## Computed surface energy, density of states near the Fermi level, work function and band gap across films that contain gallium

Here are calculated values for 10 films that contain gallium, covering surface energy, density of states near the Fermi level, work function and band gap, obtained with PBEsol using VASP 6.6.1.

```
crystal        crystal structure    film  surface energy (J/m²)  DOS within 0.2 eV of the Fermi level (states/eV per atom)  work function (eV)  band gap (eV)
Ti3Al2Ga(100)               C2/m   8.4 Å                   2.28                                                       1.23                 4.0           0.00
Nb2GaRh(110)                Pmmm   9.3 Å                   2.00                                                       0.70                 4.7           0.00
GaRu3(0001)             P6_3/mmc   4.3 Å                   1.93                                                       1.14                 4.9           0.00
Al4Ga(001)                  C2/m  12.1 Å                   1.01                                                       0.34                 4.1           0.00
Li2GaAu(110)               F-43m   8.7 Å                   0.90                                                       0.29                 3.9           0.00
Ca2GaSb(010)                Amm2   9.2 Å                   0.87                                                       0.69                 3.5           0.00
Al2GaAs3(001)               Immm  22.4 Å                   0.86                                                       0.46                 4.7           0.00
GaInP2(11-20)               R-3m   5.6 Å                   0.85                                                       0.69                 4.7           0.00
Ga4In(100)                P4/nbm   5.7 Å                   0.68                                                       0.43                 4.3           0.00
AlGa2Bi3(100)              I-4m2   6.7 Å                   0.44                                                       0.19                 4.4           0.00
```

- On the whole, a higher density of states near the Fermi level goes along with a higher surface energy in this set.
- One pair that goes against the trend is GaInP2(11-20) and Al4Ga(001). The density of states near the Fermi level is 0.69 states/eV per atom for GaInP2(11-20) and 0.34 states/eV per atom for Al4Ga(001), while the surface energy is 0.85 J/m² and 1.01 J/m², so the surface energy of GaInP2(11-20) is lower despite its higher density of states near the Fermi level.
- Likewise, the density of states near the Fermi level of Al2GaAs3(001) is higher than that of Li2GaAu(110) (0.46 states/eV per atom compared with 0.29 states/eV per atom), although its surface energy (0.86 J/m²) is lower than the 0.90 J/m² found for Li2GaAu(110).
- For Nb2GaRh(110) and GaInP2(11-20) the density of states near the Fermi level is practically the same (0.70 states/eV per atom and 0.69 states/eV per atom), whereas the surface energy comes out at 2.00 J/m² and 0.85 J/m² respectively.